Crystals of space group P-4m2 that contain phosphorus: maximum zone-centre phonon frequency without LO shift, minimum optical phonon frequency and lattice parameter a

Here we give the maximum zone-centre phonon frequency without LO shift, minimum optical phonon frequency and lattice parameter a of 8 crystals of space group P-4m2 that contain phosphorus. The values come from GFN1-xTB calculations in tblite.

| crystal | max. phonon at Γ, no LO shift (cm⁻¹) | min. optical phonon at Γ (cm⁻¹) | a (Å) |
|---|---|---|---|
| In4AsP3 | 348.96 | 34.07 | 4.237 |
| In6AsP5 | 354.22 | 31.49 | 4.234 |
| GaIn3P4 | 360.03 | 52.12 | 4.148 |
| GaInP2 | 334.09 | 69.18 | 4.070 |
| AlGa2SbP4 | 385.49 | -57.77 | 3.972 |
| Al4AsP3 | 420.51 | 74.77 | 3.933 |
| Al6AsP5 | 425.77 | 65.65 | 3.933 |
| InB3P4 | 706.57 | -82.67 | 3.392 |

Crystals with a larger lattice parameter a mostly have a lower maximum zone-centre phonon frequency without LO shift. There are exceptions. Among the departures from this tendency is In6AsP5. Its lattice parameter a of 4.234 Å exceeds the 4.070 Å of GaInP2, whereas its maximum zone-centre phonon frequency without LO shift (354.22 cm⁻¹) is higher than the 334.09 cm⁻¹ found for GaInP2. The lattice parameter a is largest for In4AsP3 (4.237 Å) and smallest for InB3P4 (3.392 Å).

Read negative entries as imaginary frequencies. Where one appears, the structure is not stable in this form.